Crystals of space group Pnma: band gap, volume per atom and effective hole mass

The values in the following table are the band gap, volume per atom and effective hole mass of 13 crystals of space group Pnma. I obtained them from r2SCAN+rVV10 calculations carried out in VASP.

| crystal | band gap (eV) | volume per atom (Å³) | hole mass (mₑ) |
|---|---|---|---|
| SnS | 0.99 | 24.7 | 0.38 |
| Sc2Se3 | 0.45 | 21.1 | 0.54 |
| HgSe | 1.11 | 27.3 | 0.62 |
| BiSeI | 1.81 | 33.1 | 0.75 |
| BiIO | 2.33 | 25.4 | 0.79 |
| BiSI | 2.08 | 31.0 | 0.97 |
| BiSBr | 2.26 | 27.4 | 1.09 |
| MoS3 | 0.87 | 24.4 | 1.12 |
| SnI2 | 2.11 | 39.9 | 1.16 |
| YGaO3 | 4.80 | 10.9 | 1.21 |
| SnCl2 | 3.34 | 25.9 | 1.30 |
| MoO3 | 2.25 | 12.3 | 1.63 |
| AlGaO3 | 3.62 | 9.2 | 1.78 |

On the whole, the band gap is larger where the effective hole mass is larger. The tendency does not hold for MoS3 and BiSeI: with 1.12 mₑ the effective hole mass of MoS3 is larger than the 0.75 mₑ of BiSeI, while the band gap of MoS3, 0.87 eV, is smaller than that of BiSeI, 1.81 eV. A mean effective hole mass of 0.64 mₑ for the 3 crystals that contain selenium stands against a mean of 1.14 mₑ for all others. I find the largest effective hole mass for AlGaO3 and the smallest for SnS, at 1.78 mₑ and 0.38 mₑ respectively.